## Calculated effective electron mass, minimum direct gap and effective hole mass of crystals that contain rubidium

Each row of the table belongs to one of 6 crystals that contain rubidium and gives effective electron mass, minimum direct gap and effective hole mass, calculated with PBE in FLEUR. The crystal structures were relaxed beforehand with another method, r2SCAN.

```
crystal     structure  electron mass (mₑ)  minimum direct gap (eV)  hole mass (mₑ)
RbI         CsCl type                 0.3                    3.671             0.9
CsRbH2         P4/mmm                 0.5                    2.152             0.7
RbLiH2         P4/mmm                 0.6                    1.970             0.7
RbKH2          P4/mmm                 0.5                    2.843             0.9
RbAgSe   half-Heusler                 0.1                    0.426             0.3
RbBr        rock salt                 0.4                    4.285             1.5
```

RbBr shows the largest minimum direct gap here (4.285 eV), RbAgSe the smallest (0.426 eV). The minimum direct gap and the effective hole mass tend to rise together: a crystal whose minimum direct gap is larger usually has a larger effective hole mass.